The effective hole mass, formation energy and bulk modulus below were calculated for 9 crystals of four elements with optB88-vdW, using CP2K.

| crystal | structure | hole mass (mₑ) | formation energy (eV/atom) | bulk modulus (GPa) |
|---|---|---|---|---|
| CsSnI2Cl | P4/mmm | 0.07 | −1.40 | 19.01 |
| CsSnICl2 | P4/mmm | 0.09 | −1.52 | 21.33 |
| SnBiSbTe4 | R3m | 0.11 | −0.23 | 31.25 |
| Ca6BiSbN2 | Fm-3m | 0.14 | −1.24 | 58.04 |
| BiSbTeSe2 | R3m | 0.17 | −0.24 | 34.24 |
| Pb4TeSeS2 | Pm | 0.25 | −0.63 | 32.00 |
| Zn3HgSeS3 | P3m1 | 0.27 | −0.72 | 60.60 |
| HfPtSe2S2 | Pm | 0.84 | −1.01 | 39.85 |
| WMoTe2Se2 | P-6m2 | 1.08 | −0.33 | 42.07 |

As effective hole mass rises, bulk modulus mostly rises too. Pb4TeSeS2 and Ca6BiSbN2 break the pattern. The effective hole mass of Pb4TeSeS2 is larger (0.25 mₑ against 0.14 mₑ), but its bulk modulus is lower (32.00 GPa against 58.04 GPa). The 3 entries that contain tin average 23.86 GPa in bulk modulus, against 44.47 GPa for all other entries.